**Results for point defects in crystals that contain cobalt: change in volume per atom and distance to the site's neighbours**

Using UPET at the PET-OMat-S level, we calculated the change in volume per atom and distance to the site's neighbours of 8 point defects in crystals that contain cobalt. The results are tabulated below.

| crystal | crystal structure | defect | change in volume (%) | mean distance to neighbours (Å) |
|---|---|---|---|---|
| Fe5Co2NiPt2 | P4/mmm | 20% Ag | 4.2 | 2.811 |
| Al2CoNi | Heusler | Ag-doped, cell of 32 atoms | 2.4 | 2.606 |
| TiAlCo2 | Heusler | Sn-doped, cell of 32 atoms | 2.0 | 2.596 |
| FeCo2Sn3 | Pmma | 8.33% Ge | −1.7 | 2.526 |
| Co3Ni2Si10 | R-3m | 16.7% Au | 2.1 | 2.522 |
| Co3Si | P6_3/mmc | As-doped, cell of 24 atoms | 0.8 | 2.495 |
| MnCoP | Pnma | 25% B | −4.5 | 2.256 |
| CoF2 | P4_2/mnm | Cu-doped, cell of 24 atoms | −0.6 | 2.078 |

Crystals with a larger change in volume per atom generally have a larger distance to the site's neighbours as well, although the trend is not without exceptions. For As-doped Co3Si and FeCo2Sn3 with 8.33% Ge the pattern is reversed: As-doped Co3Si has the larger change in volume per atom (0.8 % vs −1.7 %) but the smaller distance to the site's neighbours (2.495 Å vs 2.526 Å). At 2.811 Å, the distance to the site's neighbours of Fe5Co2NiPt2 with 20% Ag is the largest in the set. At the other end, Cu-doped CoF2 has a distance to the site's neighbours of 2.078 Å.